The table below lists the volume per atom and net spin moment per atom I have calculated so far for 11 crystals that contain manganese, using r2SCAN in VASP.

| crystal | structure | volume per atom (Å³) | net moment per atom (μB) |
|---|---|---|---|
| MnZnS2 | P3m1 | 20.89 | 1.2 |
| ScMn3S4 | Pm-3m | 17.59 | 1.8 |
| Mn3Sn | Cu3Au type | 16.68 | 2.8 |
| MnAl2 | P4/mmm | 16.27 | 0.6 |
| Sr2MnO3 | C2/c | 15.64 | 0.8 |
| MnH4Br2O2 | C2/m | 14.70 | 0.6 |
| MnCu3 | Cu3Au type | 12.46 | 1.1 |
| SrMnO3 | P6_3/mmc | 12.45 | 0.6 |
| MnAlCo2 | P4/mmm | 11.38 | 1.0 |
| Ca3Mn2O7 | Cmc2_1 | 11.13 | 0.5 |
| MnCr2O4 | spinel | 10.70 | 0.1 |

The volume per atom ranges from 10.70 Å³ for MnCr2O4 to 20.89 Å³ for MnZnS2. As far as I can see, the volume per atom tends to follow the net spin moment per atom: where the net spin moment per atom is larger, the volume per atom is usually larger too.

The trend fails for MnCu3 and MnAl2. MnCu3 leads in net spin moment per atom, 1.1 μB to 0.6 μB, and yet its volume per atom of 12.46 Å³ is smaller than the 16.27 Å³ of MnAl2. The mean volume per atom differs between the two groups, at 12.92 Å³ for the 5 crystals that contain oxygen and 15.88 Å³ for all others.